### Density, density of states near the Fermi level and Fermi velocity of crystals of space group P2/m

We calculated the density, density of states near the Fermi level and Fermi velocity of 9 crystals of space group P2/m with LDA. The calculations used SIESTA. The table gives the results. Mean atomic masses are taken from the formula alone. With LDA, calculated volumes usually fall slightly below measured ones. The densities are correspondingly slightly high.

```
crystal  density (g/cm³)  DOS within 0.2 eV of the Fermi level (states/eV per atom)  mean atomic mass (u)  mean Fermi velocity (×10⁵ m/s)
Al2CuAu              9.0                                                        0.3                    79                             9.1
Al2CuPt              9.5                                                        0.3                    78                             7.6
W3Mo                17.5                                                        0.5                   162                             7.6
Fe2NiPt             12.8                                                        0.9                    91                             3.1
FeNiPt2             16.2                                                        1.0                   126                             3.4
FeCo2Pt             13.1                                                        1.0                    92                             2.9
NiIrRu2             14.8                                                        1.2                   113                             4.0
CoNi2Pt             13.5                                                        1.4                    93                             2.6
Fe2CoNi              9.4                                                        1.5                    57                             2.3
```

Density of states near the Fermi level and Fermi velocity mostly run in opposite directions. A higher density of states near the Fermi level usually comes with a lower Fermi velocity. An exception is NiIrRu2. Its density of states near the Fermi level of 1.2 states/eV per atom is higher than the 0.9 states/eV per atom of Fe2NiPt. Its Fermi velocity of 4.0 ×10⁵ m/s is higher than the 3.1 ×10⁵ m/s of Fe2NiPt. The mean density of states near the Fermi level is 1.2 states/eV per atom among the 5 crystals that contain nickel and 0.5 states/eV per atom among the remaining ones.